**Calculated effective electron mass, band gap and effective hole mass for crystals that contain aluminium**

This table covers 7 crystals that contain aluminium. Listed are effective electron mass, band gap and effective hole mass, calculated at the SCAN level with GPAW 26.7.0. Before the calculations, each structure was relaxed with PBEsol. The mean atomic mass is not a calculated result. It follows from the formula.

```
crystal     structure  electron mass (mₑ)  mean atomic mass (u)  band gap (eV)  hole mass (mₑ)
Ga3AlAs4        I-42m                0.06                 66.98            1.1           0.139
AlGa2InS6          R3                0.14                 47.36            1.4           0.629
Al2GaBN4         P3m1                0.32                 23.82            4.0           0.651
Al2CuAgSe4        I-4                0.15                 67.66            1.4           0.479
Al3As2P          P3m1                0.32                 43.63            1.7           0.328
MgAl2C2         P-3m1                0.36                 20.46            2.1           0.597
Al2InAs2P        P3m1                0.34                 58.27            1.2           0.230
```

Band gap generally runs against mean atomic mass: crystals whose mean atomic mass is higher mostly have a smaller band gap. Compare Al2CuAgSe4 and Al2InAs2P: Al2CuAgSe4 has the higher mean atomic mass (67.66 u, 58.27 u), yet its band gap of 1.4 eV is larger than that of Al2InAs2P, 1.2 eV. Mean band gap is 1.3 eV for the 3 crystals that contain arsenic and 2.2 eV for the rest. Al2GaBN4 has the largest band gap, 4.0 eV, and Ga3AlAs4 the smallest, 1.1 eV.